Below are calculated formation energy and maximum atomic spin moment for 8 crystals that contain fluorine. Method: PBEsol, program: VASP. The mean atomic mass column isn't a calculated result. It follows directly from the formula.

```json
[
  {"crystal": "SmCoBiF", "structure": "P4/nmm", "formation energy (eV/atom)": -1.4978, "mean atomic mass (u)": 109.3, "max. spin moment of an atom (μB)": 5.49},
  {"crystal": "K3FeF6", "structure": "Fm-3m", "formation energy (eV/atom)": -2.5713, "mean atomic mass (u)": 28.7, "max. spin moment of an atom (μB)": 4.15},
  {"crystal": "Rb3FeF6", "structure": "I4/mmm", "formation energy (eV/atom)": -2.5147, "mean atomic mass (u)": 42.6, "max. spin moment of an atom (μB)": 4.15},
  {"crystal": "MnPbAsF", "structure": "P4/nmm", "formation energy (eV/atom)": -0.8971, "mean atomic mass (u)": 89.0, "max. spin moment of an atom (μB)": 3.25},
  {"crystal": "Na3CoF6", "structure": "Fm-3m", "formation energy (eV/atom)": -2.3009, "mean atomic mass (u)": 24.2, "max. spin moment of an atom (μB)": 3.10},
  {"crystal": "CdCoF4", "structure": "Cmmm", "formation energy (eV/atom)": -1.8729, "mean atomic mass (u)": 41.2, "max. spin moment of an atom (μB)": 2.67},
  {"crystal": "RbVF3", "structure": "cubic perovskite", "formation energy (eV/atom)": -2.6202, "mean atomic mass (u)": 38.7, "max. spin moment of an atom (μB)": 2.61},
  {"crystal": "KLiVF6", "structure": "F-43m", "formation energy (eV/atom)": -2.9345, "mean atomic mass (u)": 23.4, "max. spin moment of an atom (μB)": 0.96}
]
```

SmCoBiF has the largest maximum atomic spin moment in the table at 5.49 μB, and KLiVF6 the smallest at 0.96 μB. As a rule, though with exceptions, the maximum atomic spin moment is larger where the mean atomic mass is higher. Compare CdCoF4 and K3FeF6: CdCoF4 has a mean atomic mass of 41.2 u and K3FeF6 one of 28.7 u, so CdCoF4 has the higher mean atomic mass. Its maximum atomic spin moment is smaller, though: 2.67 μB for CdCoF4, 4.15 μB for K3FeF6. A further exception: RbVF3 has a higher mean atomic mass than Na3CoF6 (38.7 u and 24.2 u), and still its maximum atomic spin moment of 2.61 μB is smaller than the 3.10 μB of Na3CoF6.